Density of states near the Fermi level and work function of films with (0001) faces

For 16 films with (0001) faces, the density of states near the Fermi level and work function given below were calculated with r2SCAN, using VASP 6.6.1. The crystal structures were relaxed beforehand with PBEsol, a different method from the one used for these values.

```
crystal	crystal structure	film	DOS within 0.2 eV of the Fermi level (states/eV per atom)	work function (eV)
TaGe2(0001)	P6_222	9.0 Å	0.78	4.365
Ni3Sn(0001)	P6_3/mmc	4.2 Å	1.38	4.694
PtIr3(0001)	P6_3/mmc	6.7 Å	1.54	5.629
InCu6Sn(0001)	–	8 Å, In at the surface	0.42	4.604
La(0001)	–	15 Å, La at the surface	2.33	3.256
Ni(0001)	hcp	6.0 Å	1.30	4.911
Ni3S2(0001)	R32	7.0 Å	0.98	5.346
Mg3Sn(0001)	–	10 Å, Mg at the surface	0.37	3.667
SnPb3(0001)	P6_3/mmc	14.1 Å	0.70	3.741
Ta3Nb2Mo10(0001)	–	14 Å, Nb at the surface	0.60	3.491
Re(0001)	hcp	11.1 Å	0.76	4.994
CoNi2(0001)	CdI2 type	6.0 Å	0.88	4.697
AlMoSi(0001)	P3_212	6.6 Å	0.73	4.145
Cu3Au2(0001)	–	10 Å, Au at the surface	0.29	4.875
Nb2WMo2(0001)	R-3m	9.2 Å	0.86	3.883
Cu(0001)	–	10 Å, Cu at the surface	0.34	4.853
```

The values show no systematic dependence of the work function on the density of states near the Fermi level.